Computed with SevenNet-l3i5 (SevenNet): minimum optical phonon frequency, shear modulus and volume per atom for 13 crystals of space group P2/m.

<table>
<tr><th>crystal</th><th>min. optical phonon at Γ (cm⁻¹)</th><th>shear modulus (GPa)</th><th>volume per atom (Å³)</th></tr>
<tr><td>MnMoB8</td><td>132</td><td>121.65</td><td>8.10</td></tr>
<tr><td>YAl2GaN4</td><td>80</td><td>100.58</td><td>10.31</td></tr>
<tr><td>TiRu3O8</td><td>64</td><td>73.52</td><td>10.74</td></tr>
<tr><td>Mg4GaCuO6</td><td>55</td><td>72.85</td><td>9.90</td></tr>
<tr><td>TaNb3O8</td><td>75</td><td>72.31</td><td>12.26</td></tr>
<tr><td>FeCoNi</td><td>75</td><td>67.49</td><td>11.34</td></tr>
<tr><td>HfRu2MoO8</td><td>78</td><td>65.43</td><td>11.68</td></tr>
<tr><td>YScAl2N4</td><td>74</td><td>63.75</td><td>10.78</td></tr>
<tr><td>Fe2NiRu</td><td>-35</td><td>61.90</td><td>12.01</td></tr>
<tr><td>AlCuSb4O12</td><td>70</td><td>51.10</td><td>11.76</td></tr>
<tr><td>CoNi2WSi8</td><td>-46</td><td>27.86</td><td>13.93</td></tr>
<tr><td>ZrCrAgSe4</td><td>19</td><td>12.67</td><td>23.78</td></tr>
<tr><td>NbMoTe2Se2</td><td>-105</td><td>7.69</td><td>26.52</td></tr>
</table>

The volume per atom and the shear modulus tend to move in opposite directions: larger volume per atom, lower shear modulus. TaNb3O8 breaks the pattern relative to YScAl2N4, with a larger volume per atom (12.26 Å³ vs 10.78 Å³) but a higher shear modulus (72.31 GPa vs 63.75 GPa). At 121.65 GPa, the shear modulus of MnMoB8 is the highest here. The shear modulus of NbMoTe2Se2, 7.69 GPa, is the lowest. The table reports imaginary frequencies as negative numbers. Seeing one means the structure is not stable in this form.